Summary of calculated change in volume per atom, maximum atomic spin moment and distance to the site's neighbours in point defects in crystals that contain barium

Here we summarize PBE calculations in VASP of the change in volume per atom, maximum atomic spin moment and distance to the site's neighbours for 9 point defects in crystals that contain barium.

| crystal | crystal structure | defect | change in volume (%) | max. spin moment of an atom (μB) | mean distance to neighbours (Å) |
|---|---|---|---|---|---|
| BaCr2As2 | I4/mmm | Sr-doped, cell of 25 atoms | -1.18 | 2.543 | 3.360 |
| Ba2CaOsO6 | Fm-3m | 8.33% N | 0.60 | 1.286 | 1.749 |
| BaSrZr2O6 | I-42m | 8.33% N | 0.89 | 0.489 | 2.171 |
| BaO2 | I4/mmm | Lu-doped, cell of 24 atoms | -1.00 | 0.459 | 2.581 |
| Ba2I2O | Ibam | 12.5% Te | -0.17 | 0.353 | 3.849 |
| Ba2LiOsO6 | Fm-3m | 25% Sr | -2.37 | 0.303 | 2.852 |
| BaZrO3 | R-3m | 14.3% Bi, −2% biaxial strain in the (111) plane | 1.32 | 0.212 | 2.198 |
| BaCaF4 | R-3m | Na-doped, cell of 24 atoms | -3.47 | 0.175 | 2.609 |
| Ba2MgReO6 | Fm-3m | 16.7% N | 1.33 | 0.000 | 2.067 |

On the whole, a larger change in volume per atom goes with a smaller distance to the site's neighbours, but not in every case. One exception is Ba2I2O with 12.5% Te, with a change in volume per atom of -0.17 % and a distance to the site's neighbours of 3.849 Å, compared with Na-doped BaCaF4, with a change in volume per atom of -3.47 % and a distance to the site's neighbours of 2.609 Å. Its change in volume per atom is larger, but its distance to the site's neighbours is larger. A second exception is BaZrO3 with 14.3% Bi against Ba2CaOsO6 with 8.33% N: BaZrO3 with 14.3% Bi has the larger change in volume per atom (1.32 % against 0.60 %), yet its distance to the site's neighbours of 2.198 Å is larger than the 1.749 Å of Ba2CaOsO6 with 8.33% N. In this table, Ba2I2O with 12.5% Te has the largest distance to the site's neighbours, at 3.849 Å, and Ba2CaOsO6 with 8.33% N the smallest, at 1.749 Å.